### A table of computed shear modulus and minimum direct gap for crystals of four elements

The table lists 9 crystals of four elements with their shear modulus and minimum direct gap. We calculated these values with PBEsol, using VASP 6.6.1.

| crystal | structure | shear modulus (GPa) | minimum direct gap (eV) |
|---|---|---|---|
| Al2InSb2As | I-4m2 | 27 | 0.344 |
| Mg2ZnCdSe4 | C2/m | 36 | 0.445 |
| Na3Ag3I2O2 | P-4m2 | 16 | 1.476 |
| MgZnGeO4 | Imma | 84 | 1.880 |
| NaTi2BiO6 | P4/mmm | 89 | 2.314 |
| ZrNbNO3 | P2_1 | 104 | 2.609 |
| Mg2SiGeN4 | Pc | 94 | 3.578 |
| BaSrHf2O6 | Fm-3m | 109 | 3.590 |
| LiLa2TaO6 | P2_1/c | 56 | 3.955 |

We observe a positive trend between the minimum direct gap and the shear modulus. Exceptions may occur. An exception appears for LiLa2TaO6 and ZrNbNO3. Their minimum direct gaps are 3.955 eV and 2.609 eV, so the minimum direct gap of LiLa2TaO6 is larger. Their shear moduli are 56 GPa and 104 GPa, so the shear modulus of LiLa2TaO6 is lower.